# Lithium interstitials in crystals that contain oxygen: calculated defect formation energy and maximum gap near the Fermi level

The following table gives the defect formation energy and maximum gap near the Fermi level of 9 lithium interstitials in crystals that contain oxygen, as calculated with PBE in Quantum ESPRESSO 7.5.

```
crystal    crystal structure                             defect  defect formation energy (eV)  max. gap near the Fermi level (eV)
SnO2                P4_2/mnm  Li interstitial, cell of 25 atoms                         -1.15                                 0.7
ZnO                 wurtzite  Li interstitial, cell of 37 atoms                         -0.19                                 0.7
GeO2                P4_2/mnm  Li interstitial, cell of 25 atoms                          0.12                                 1.3
HfGeO4                  Cmmm  Li interstitial, cell of 25 atoms                         -0.54                                 1.7
TaNbO5                    Pm  Li interstitial, cell of 29 atoms                         -1.73                                 1.9
HfSnO4                  Cmmm  Li interstitial, cell of 25 atoms                         -0.17                                 2.3
ZnAl4CdO8              F-43m  Li interstitial, cell of 29 atoms                          2.13                                 2.9
Si3GeO8                 Cmmm  Li interstitial, cell of 25 atoms                          2.39                                 3.4
MgO                rock salt  Li interstitial, cell of 55 atoms                          4.97                                 4.5
```

The highest defect formation energy in the table was found for the Li interstitial in MgO (4.97 eV), the lowest for the Li interstitial in TaNbO5 (-1.73 eV). In most cases, a larger maximum gap near the Fermi level was accompanied by a higher defect formation energy. An exception to this tendency was the Li interstitial in TaNbO5: its maximum gap near the Fermi level was larger than that of the Li interstitial in ZnO (1.9 eV against 0.7 eV), yet its defect formation energy was lower (-1.73 eV against -0.19 eV). The defects were treated as neutral, and their energies referred to atoms exchanged with the pure elements.